VASP was used to compute the work function and density of states near the Fermi level of 15 films that contain aluminium with PBEsol. The table collects the results. Before these calculations, the structures had been relaxed with PBE.

| crystal | crystal structure | film | work function (eV) | DOS within 0.2 eV of the Fermi level (states/eV per atom) |
|---|---|---|---|---|
| TaAlNiRu(110) | P4mm | 10.7 Å | 4.55 | 0.871 |
| Mg2Al5Ni7(110) | – | 14 Å, Mg at the surface | 4.08 | 0.445 |
| AlRh(110) | CsCl type | 12.7 Å | 4.99 | 0.330 |
| MnAlCoCu(110) | P4mm | 8.3 Å | 4.66 | 0.601 |
| Al6Co(100) | C2/m | 4.3 Å | 4.31 | 0.674 |
| Al2Ni(001) | Immm | 4.0 Å | 4.18 | 0.760 |
| NbAl2Ni(100) | I-4m2 | 7.6 Å | 4.06 | 0.915 |
| VAl(110) | P4/mmm | 3.8 Å | 4.38 | 0.802 |
| LiAl2Ni(110) | Heusler | 6.2 Å | 3.94 | 0.419 |
| MnAl2Ni(110) | P4/mmm | 5.9 Å | 4.73 | 0.803 |
| VAl3(100) | I4/mmm | 9.4 Å | 4.47 | 0.643 |
| Al2CoRh(110) | P4/mmm | 4.2 Å | 4.78 | 0.949 |
| ScZnAlPd(110) | F-43m | 6.8 Å | 4.06 | 0.641 |
| Al2NiCu(110) | P4/mmm | 6.2 Å | 4.71 | 0.425 |
| MnAlNiSi(110) | F-43m | 8.0 Å | 4.68 | 0.419 |

In this set, the work function does not track the density of states near the Fermi level. The two seem unrelated. The density of states near the Fermi level ranges from 0.330 states/eV per atom for AlRh(110) up to 0.949 states/eV per atom for Al2CoRh(110).